Listed below are 8 point defects in crystals that contain aluminium together with their change in volume per atom, density of states near the Fermi level and distance to the site's neighbours, as calculated in VASP at the PBEsol level.

\begin{tabular}{lrrrrr}
\hline
crystal & crystal structure & defect & change in volume (\%) & DOS within 0.4 eV of the Fermi level (states/eV per atom) & mean distance to neighbours (Å) \\
\hline
Al2B3Sb5 & Imm2 & 20\% Te & 0.372 & 0.2 & 2.3066 \\
TiTaAl2Ru2 & Pmm2 & 25\% Co & -1.802 & 0.6 & 2.5666 \\
TiAl & P4/mmm & Ga-doped, cell of 32 atoms & -0.291 & 0.9 & 2.8062 \\
TaAl3 & I4/mmm & 20\% Zr & 1.950 & 0.2 & 2.8494 \\
ZrAl3 & I4/mmm & 25\% Y & 2.846 & 0.3 & 2.9443 \\
Nb3Al & Pm-3n & In-doped, cell of 32 atoms & 0.947 & 1.2 & 2.9452 \\
NbAlWC & P6\_3mc & Pb-doped, cell of 32 atoms & 1.769 & 0.5 & 2.9732 \\
Li5Al4 & P-3m1 & Pb-doped, cell of 36 atoms & 2.313 & 0.2 & 2.9935 \\
\hline
\end{tabular}

The change in volume per atom ranges from −1.802 % for TiTaAl2Ru2 with 25% Co up to 2.846 % for ZrAl3 with 25% Y. There is a tendency, rather than a strict rule, for a larger distance to the site's neighbours to accompany a larger change in volume per atom.

Compare In-doped Nb3Al with TaAl3 with 20% Zr. The distance to the site's neighbours is 2.9452 Å for In-doped Nb3Al and 2.8494 Å for TaAl3 with 20% Zr, so In-doped Nb3Al has the larger distance to the site's neighbours, but its change in volume per atom is smaller: 0.947 % against 1.950 %. Another counter-example is given by Pb-doped NbAlWC and ZrAl3 with 25% Y. Although Pb-doped NbAlWC has a larger distance to the site's neighbours (2.9732 Å, against 2.9443 Å for ZrAl3 with 25% Y), its change in volume per atom of 1.769 % is smaller than the 2.846 % found for ZrAl3 with 25% Y. The crystals ZrAl3 with 25% Y and In-doped Nb3Al have nearly the same distance to the site's neighbours (2.9443 Å and 2.9452 Å) but clearly different changes in volume per atom (2.846 % and 0.947 %).